### Crystals of four elements: calculated formation energy and volume per atom

For 9 crystals of four elements, the table gives the formation energy and volume per atom as we calculate them with MACE-MPA-0+D3(BJ), using MACE 0.3.16. Calculations of this kind do not show whether all of these crystals can be made, and some exist only on paper.

```
crystal	formation energy (eV/atom)	volume per atom (Å³)
BaSrHf2O6 (P4/mmm)	-3.618	14.297
BaSr2Ti3O9 (P4/mmm)	-3.364	12.302
Sr3Nb2ZnO9 (P-3m1)	-2.886	13.190
HfTiPb2O6 (P4mm)	-2.650	13.612
Si2GeSnO8 (Pmmm)	-2.248	9.477
CsCuH2O2 (C2)	-1.076	18.192
In6TeSe2S3 (Cm)	-0.496	29.478
Ga3SbAsP (Cm)	-0.258	23.766
In5SbAs2P2 (Imm2)	-0.139	28.559
```

Of all entries, In5SbAs2P2 shows the highest formation energy (-0.139 eV/atom) and BaSrHf2O6 the lowest formation energy (-3.618 eV/atom). Sorting the rows by volume per atom shows that the formation energy mostly grows along with it, so a larger volume per atom tends to mean a higher formation energy. BaSrHf2O6 and Si2GeSnO8 go against this tendency: BaSrHf2O6 has the larger volume per atom (14.297 Å³ against 9.477 Å³), yet its formation energy is lower, -3.618 eV/atom against -2.248 eV/atom. The mean formation energy comes to -2.640 eV/atom for the 6 crystals that contain oxygen and to -0.298 eV/atom for the others.